The table below lists the defect formation energy and maximum shift of a host atom of 10 point defects in crystals that contain aluminium, all calculated with PBE in VASP 6.6.1.

| crystal | crystal structure | defect | defect formation energy (eV) | max. shift of a host atom (Å) |
|---|---|---|---|---|
| LaAlSi | I4_1md | La-on-Al antisite, cell of 30 atoms | 2.511 | 0.27 |
| GaAlP2 | P-4m2 | H interstitial, cell of 33 atoms | 1.891 | 0.46 |
| AlGaPN | R3m | Al vacancy, cell of 27 atoms | 3.170 | 0.78 |
| AlNiCu | P3m1 | Cu vacancy, cell of 26 atoms | 1.184 | 0.02 |
| Al4CuIrRu2 | Pmmm | Al-on-Ir antisite, cell of 32 atoms | 1.964 | 0.09 |
| ZrHfAl4C5 | R3m | Al vacancy (site 2 of 4), cell of 32 atoms | 6.077 | 0.14 |
| Al2AsP | P-4m2 | As-on-P antisite, cell of 32 atoms | 0.273 | 0.07 |
| MgAl2Ir | Heusler | Ir vacancy, cell of 31 atoms | 0.799 | 2.47 |
| NbAlPb2O6 | P4/mmm | O vacancy (next to 2 Al), cell of 29 atoms | 4.646 | 0.26 |
| Al4GaN5 | C2/m | Al vacancy (site 2 of 2), cell of 29 atoms | 6.945 | 0.14 |

Between the maximum shift of a host atom and the defect formation energy there is no clear relation in this table.

The defect energies refer to atoms exchanged with the pure elements, and the defects themselves are neutral.